This brief covers 9 crystals with the zinc-blende structure. The lattice parameter a and band gap in the table come from my PBEsol+SOC calculations in VASP. Mean atomic masses come from the chemical formulas and are not part of the computed results.

```
crystal   a (Å)  band gap (eV)  mean atomic mass (u)
HgTe     6.5046            0.0                164.09
AlSb     6.1694            0.9                 74.37
GeSn     6.1317            0.0                 95.67
InAs     6.0905            0.0                 94.87
InP      5.8765            0.5                 72.90
TaGe     5.7963            0.0                126.79
AlAs     5.6817            1.2                 50.95
GaAs     5.6597            0.3                 72.32
ZnSe     5.6403            1.1                 72.18
```

- On the whole, a larger band gap mostly comes with a lower mean atomic mass here.
- AlSb and GaAs do not fit the tendency. With 0.9 eV against 0.3 eV, AlSb has the larger band gap, while its mean atomic mass of 74.37 u is higher than the 72.32 u of GaAs.
- I see a steady fall of the band gap in the series AlAs 1.2 eV, GaAs 0.3 eV, InAs 0.0 eV, where one element moves down its group.